**Table: band gap, effective hole mass and volume per atom of crystals of space group R3**

We ran PBE calculations in Quantum ESPRESSO 7.5 for 7 crystals of space group R3. The table gives the resulting band gap, effective hole mass and volume per atom for each of them.

<table>
<tr><th>crystal</th><th>band gap (eV)</th><th>hole mass (mₑ)</th><th>volume per atom (Å³)</th></tr>
<tr><td>Li2TaNbSe6</td><td>0.377</td><td>0.46</td><td>22.3</td></tr>
<tr><td>MgSeO</td><td>1.383</td><td>1.11</td><td>15.2</td></tr>
<tr><td>LaSc2AlO6</td><td>4.214</td><td>2.20</td><td>12.3</td></tr>
<tr><td>LiTiSnSbO6</td><td>1.812</td><td>1.37</td><td>12.2</td></tr>
<tr><td>Li2ZrWO6</td><td>3.179</td><td>2.24</td><td>11.1</td></tr>
<tr><td>Li2TiMoO6</td><td>2.655</td><td>2.12</td><td>10.4</td></tr>
<tr><td>TiBe2GeO6</td><td>3.085</td><td>2.51</td><td>9.9</td></tr>
</table>

The largest volume per atom in the table belongs to Li2TaNbSe6, with 22.3 Å³, and the smallest to TiBe2GeO6, with 9.9 Å³. On the whole, a larger effective hole mass tends to come with a smaller volume per atom. LaSc2AlO6 and LiTiSnSbO6 go against this tendency. With an effective hole mass of 2.20 mₑ, LaSc2AlO6 is above LiTiSnSbO6 (1.37 mₑ), while the volume per atom of LaSc2AlO6, 12.3 Å³, is larger than that of LiTiSnSbO6, 12.2 Å³. The 3 crystals that contain titanium have a mean volume per atom of 10.8 Å³, while the others average 15.2 Å³.

Measured band gaps are usually larger than those calculated with PBE.